For 6 crystals of space group P-3m1 that contain phosphorus, we calculated elastic constant C11 and formation energy with PBEsol in VASP. The results are in the table.

| crystal | C11 (GPa) | formation energy (eV/atom) |
|---|---|---|
| K2BaMgP2O8 | 167.94 | -2.6809 |
| SrCd2P2 | 122.07 | -0.6082 |
| AlIn2SbP2 | 117.71 | -0.1035 |
| Mg3AsP | 108.63 | -0.6241 |
| Cd3P2 | 97.76 | 0.0429 |
| SnP | 68.05 | -0.0089 |

Across the table, the formation energy ranges from -2.6809 eV/atom for K2BaMgP2O8 to 0.0429 eV/atom for Cd3P2. The formation energy and the elastic constant C11 mostly run against each other: a higher formation energy usually means a lower elastic constant C11. The trend fails for SrCd2P2 and Mg3AsP. SrCd2P2 has the higher formation energy of the two, -0.6082 eV/atom against -0.6241 eV/atom. Still, its elastic constant C11 is higher, at 122.07 GPa against 108.63 GPa.